Using VASP with PBE0, we calculated the band gaps of 8 crystals that contain gallium, and the results are collected in the table. Structures used here were relaxed beforehand with r2SCAN. Unlike the other columns, the mean atomic mass comes directly from the formula, not from calculation.

```
crystal            band gap (eV)  mean atomic mass (u)
Sc3GaN4 (C2/m)             2.344                  32.6
ScGaCu2O4 (R-3m)           3.253                  38.2
Y2ScGaO6 (R3)              6.626                  38.8
GaP (zinc blende)          2.980                  50.3
GaInN2 (P3m1)              2.109                  53.1
GaIn3N4 (R-3m)             1.919                  58.8
Ga2InAs3 (P3m1)            1.329                  79.8
Al2GaIn5Se8 (C2)           1.034                  83.1
```

Sorting by mean atomic mass shows a tendency: the higher the mean atomic mass, the smaller the band gap, with some departures. Consider Y2ScGaO6 and Sc3GaN4. Although the mean atomic mass of Y2ScGaO6 is higher (38.8 u against 32.6 u), its band gap is larger: 6.626 eV against 2.344 eV. Among all entries, Y2ScGaO6 shows the largest band gap (6.626 eV) and Al2GaIn5Se8 the smallest (1.034 eV). ScGaCu2O4 and Y2ScGaO6 have nearly the same mean atomic mass (38.2 u and 38.8 u) but clearly different band gap: 3.253 eV against 6.626 eV. Splitting the table, the 4 crystals that contain indium average 1.598 eV in band gap, while the others average 3.801 eV.